# Table of density, mean nearest-neighbour distance and minimum direct gap for crystals of space group C222

Below are the density, mean nearest-neighbour distance and minimum direct gap of 14 crystals of space group C222. They were calculated, not measured. The method was PBE, and the program was the unnamed code.

```
crystal,density (g/cm³),mean nearest-neighbour distance (Å),minimum direct gap (eV)
ZrHfGe2O8,5.894,1.95,2.808
Zr3HfO8,5.532,2.08,4.036
Cr2MoSi6,5.437,2.48,0.429
ZrHfSi2O8,5.404,1.84,3.618
Zr3GeO8,4.814,2.00,3.623
In6AsP5,4.718,2.59,0.266
Zr3TiO8,4.496,2.02,2.933
ZrTi3O8,4.053,1.95,2.258
Sn2CO6,3.789,1.64,1.627
HfSi2O6,3.534,1.66,5.180
Ge2CO6,3.484,1.55,3.221
Si2SnO6,3.023,1.66,3.201
Si2GeO6,2.785,1.64,4.518
Si2CO6,2.568,1.49,6.038
```

The table shows a tendency. A higher density usually comes with a larger mean nearest-neighbour distance. An exception appears with ZrHfGe2O8 and In6AsP5. With 5.894 g/cm³, ZrHfGe2O8 has the higher density, while In6AsP5 has 4.718 g/cm³. The mean nearest-neighbour distance of ZrHfGe2O8, 1.95 Å, is smaller than the 2.59 Å of In6AsP5. A further exception involves ZrHfSi2O8 and Zr3TiO8. The density is 5.404 g/cm³ for ZrHfSi2O8 and 4.496 g/cm³ for Zr3TiO8. So ZrHfSi2O8 has the higher density. Its mean nearest-neighbour distance of 1.84 Å is nevertheless smaller than the 2.02 Å of Zr3TiO8. Down the group, the mean nearest-neighbour distance rises steadily: Si2CO6 1.49 Å, Ge2CO6 1.55 Å, Sn2CO6 1.64 Å. No crystal in the table exceeds the mean nearest-neighbour distance of In6AsP5, which is 2.59 Å. None falls below that of Si2CO6, which is 1.49 Å.